Data: outward shift of the neighbours and maximum shift of a host atom of 8 point defects in crystals that contain oxygen, each value calculated in MACE with MACE-MPA-0+D3(BJ).

```
crystal    crystal structure                                             defect  mean outward shift of neighbours (Å)  max. shift of a host atom (Å)
YAl3O6                    R3                        Y vacancy, cell of 39 atoms                                 0.019                           0.18
Mg2SiO4               spinel                       Mg vacancy, cell of 55 atoms                                 0.093                           0.15
MgCdSn2O6                 R3  Cd-on-Sn antisite (site 2 of 2), cell of 40 atoms                                 0.144                           0.21
KCoO2                  I-42d                        O vacancy, cell of 31 atoms                                 0.254                           0.47
YSc2AlO6                  Cm   Y-on-Sc antisite (site 1 of 2), cell of 30 atoms                                 0.095                           0.28
BaLaAlO4                I4mm          O vacancy (site 1 of 3), cell of 34 atoms                                 0.206                           0.21
GaInO3                   R32                Ga-on-In antisite, cell of 40 atoms                                −0.120                           0.17
Ba2TiO4               I4/mmm         O vacancy (next to 2 Ti), cell of 34 atoms                                 0.175                           0.18
```

Highest value of maximum shift of a host atom: the O vacancy in KCoO2, 0.47 Å. Lowest value: the Mg vacancy in Mg2SiO4, 0.15 Å. In most cases, a crystal whose maximum shift of a host atom is larger also has a larger outward shift of the neighbours. Compare the Y-on-Sc antisite in YSc2AlO6 with the O vacancy in Ba2TiO4: the maximum shift of a host atom is 0.28 Å and 0.18 Å, so the Y-on-Sc antisite in YSc2AlO6 has the larger maximum shift of a host atom. The outward shift of the neighbours of the Y-on-Sc antisite in YSc2AlO6 (0.095 Å) is nevertheless smaller than that of the O vacancy in Ba2TiO4 (0.175 Å).